We calculated the Fermi velocity and Poisson's ratio of 6 crystals of space group P-3m1 with PBE as implemented in SIESTA, and the values are collected in the table.

```
crystal  mean Fermi velocity (×10⁵ m/s)  Poisson's ratio
Al3Cu                             10.06             0.33
Ta2Mo                              4.54             0.37
TaNbC2                             4.31             0.26
TaMoC2                             3.85             0.25
ZnPtGe2                            7.64             0.36
ScTaS2                             3.21             0.25
```

Crystals with a higher Fermi velocity generally had a higher Poisson's ratio, although the trend was not strict. The trend was broken by Al3Cu and Ta2Mo: although the Fermi velocity was higher for Al3Cu (10.06 ×10⁵ m/s) than for Ta2Mo (4.54 ×10⁵ m/s), the Poisson's ratio of Al3Cu was lower, at 0.33 against 0.37.